# Calculated values of density, band gap, volume per atom and effective hole mass for crystals of three elements

This table holds calculated values, not measured ones: the density, band gap, volume per atom and effective hole mass of 15 crystals of three elements, obtained with PBE in VASP.

```
crystal   structure  density (g/cm³)  band gap (eV)  volume per atom (Å³)  hole mass (mₑ)
VGaO4        Pmc2_1             4.46          1.363                 11.47             2.6
SiGe3O8          P3             2.94          3.475                 17.59             2.4
Li7AuO4        R-3m             3.33          2.587                 12.86             2.2
SnSiO4         Pnc2             5.64          2.077                 10.35             1.9
NaAgBr2        P3m1             4.61          1.699                 26.15             1.1
Mg3Al2S6       Pnnm             2.32          3.426                 20.76             1.0
K3SbTe4         R3c             3.82          0.403                 40.68             0.9
NaBiO2         C2/c             6.82          1.182                 16.07             0.7
Zn6PbS7         R3m             4.46          0.617                 21.89             0.6
Hf2SN2     P6_3/mmc             9.69          0.904                 14.29             0.4
MgZn5Se6         Cm             4.72          1.324                 24.20             0.3
Ga3InN4          Cm             6.16          0.852                 12.80             0.3
Al6As5P        P3m1             3.40          1.629                 23.07             0.3
Al3SbAs2       C222             3.80          0.873                 25.65             0.2
Ga6As5P          Cm             4.91          0.369                 23.21             0.1
```

- Of all the crystals here, VGaO4 has the largest effective hole mass (2.6 mₑ), while Ga6As5P has the smallest (0.1 mₑ).
- A larger effective hole mass usually goes with a larger band gap here.
- Compare VGaO4 with Mg3Al2S6. Although VGaO4 has the larger effective hole mass, 2.6 mₑ against 1.0 mₑ, its band gap of 1.363 eV is smaller than that of Mg3Al2S6, 3.426 eV.
- If I take the 5 crystals that contain oxygen, their effective hole masses average 2.0 mₑ. For the rest of the table the average is 0.5 mₑ.